Below are 8 films with (010) faces with their electron affinity, minimum direct gap and ionisation energy, as calculated using GPAW 26.7.0 with MS2. Before these calculations, all structures were relaxed using PBEsol.

| crystal | crystal structure | film | electron affinity (eV) | minimum direct gap (eV) | ionisation energy (eV) |
|---|---|---|---|---|---|
| ZnGeN2(010) | Pna2_1 | 9.6 Å | 4.3 | 1.8 | 6.08 |
| CsRbSiI5Br(010) | Imm2 | 7.9 Å | 4.7 | 1.1 | 5.87 |
| Ga3InP4(010) | Cm | 9.8 Å | 4.3 | 1.6 | 5.52 |
| AlGaAsP(010) | Pmc2_1 | 20.4 Å | 4.1 | 1.6 | 5.42 |
| GaAlAs2(010) | Pmc2_1 | 20.8 Å | 3.8 | 1.5 | 5.27 |
| GaIn3As2P2(010) | Cm | 6.2 Å | 4.7 | 0.9 | 5.24 |
| Ge3SnTe4(010) | Cm | 6.3 Å | 4.4 | 0.5 | 4.69 |
| RbBSe3(010) | P2_1/c | 12.3 Å | 1.8 | 2.3 | 4.00 |

At the top of the minimum direct gap range sits RbBSe3(010) with 2.3 eV. At the bottom is Ge3SnTe4(010) with 0.5 eV. Minimum direct gap and electron affinity tend to move in opposite directions here, with some exceptions. Compare ZnGeN2(010) with GaAlAs2(010). The minimum direct gap of ZnGeN2(010) is larger (1.8 eV against 1.5 eV), yet its electron affinity (4.3 eV) is larger than that of GaAlAs2(010) (3.8 eV).